We computed band gaps with PBEsol in GPAW for 9 crystals that contain arsenic, and the table gives the results. The structures used here had already been relaxed with r2SCAN. The formula alone gives the mean atomic mass, so that column does not depend on the calculations.

```
crystal	structure	mean atomic mass (u)	band gap (eV)
Ga3AsP2	P3m1	57.7	1.205
Ga2AsP	P3m1	61.3	0.969
GaAlAs2	P3m1	61.6	0.741
B4SbAsP2	Pmm2	37.7	0.665
B3SbAsP	P3m1	43.3	0.489
Ag3AsS4	I-42m	65.8	0.335
BeCdSnPbAs4	I-4	93.4	0.000
Cu2Ag4AsPSe8	C2	81.0	0.000
GaInBiAs	P-4m2	117.1	0.000
```

Among the crystals that contain gallium, 4 in number, the mean band gap is 0.729 eV. For the other crystals it is 0.298 eV. There is a clear tendency in the table for a larger band gap to come with a lower mean atomic mass. The tendency does not hold for Ga3AsP2 compared with B4SbAsP2. Although the band gap of Ga3AsP2 is larger, at 1.205 eV against 0.665 eV, its mean atomic mass of 57.7 u is higher than the 37.7 u of B4SbAsP2. A further counterexample: Ga2AsP has a larger band gap than B3SbAsP, 0.969 eV compared with 0.489 eV, and still its mean atomic mass (61.3 u) is higher than that of B3SbAsP (43.3 u).